### Minimum direct gap, volume per atom and effective electron mass of crystals of space group Amm2 from calculation

This table holds calculated values, not measured ones: the minimum direct gap, volume per atom and effective electron mass of 7 crystals of space group Amm2, obtained with PBE in Quantum ESPRESSO. The mean atomic mass is not a result of the calculations. It follows from the formula.

\begin{tabular}{lrrrr}
\hline
crystal & minimum direct gap (eV) & volume per atom (Å³) & mean atomic mass (u) & electron mass (mₑ) \\
\hline
Si3SnC4 & 1.345 & 11.9 & 31.4 & 0.3 \\
BaCaTi2O6 & 2.662 & 12.7 & 36.9 & 0.8 \\
Ba2CaTi3O9 & 2.735 & 12.9 & 40.2 & 0.8 \\
MgZn2CdO4 & 0.805 & 14.0 & 41.4 & 0.2 \\
PbZrO3 & 2.923 & 15.0 & 69.3 & 0.4 \\
MgCd3Se4 & 0.861 & 29.1 & 84.7 & 0.1 \\
CaZn3Te4 & 1.089 & 34.7 & 93.3 & 0.1 \\
\hline
\end{tabular}

- Ordering the table by volume per atom orders it by mean atomic mass as well, with every crystal in the same position.
- Of the crystals in the table, 4 contain oxygen. Their mean volume per atom is 13.7 Å³, while the others average 25.2 Å³.
- Of all the crystals here, CaZn3Te4 has the largest volume per atom (34.7 Å³), while Si3SnC4 has the smallest (11.9 Å³).

Whether all of these crystals can be made is not something these calculations reveal, and some exist only on paper.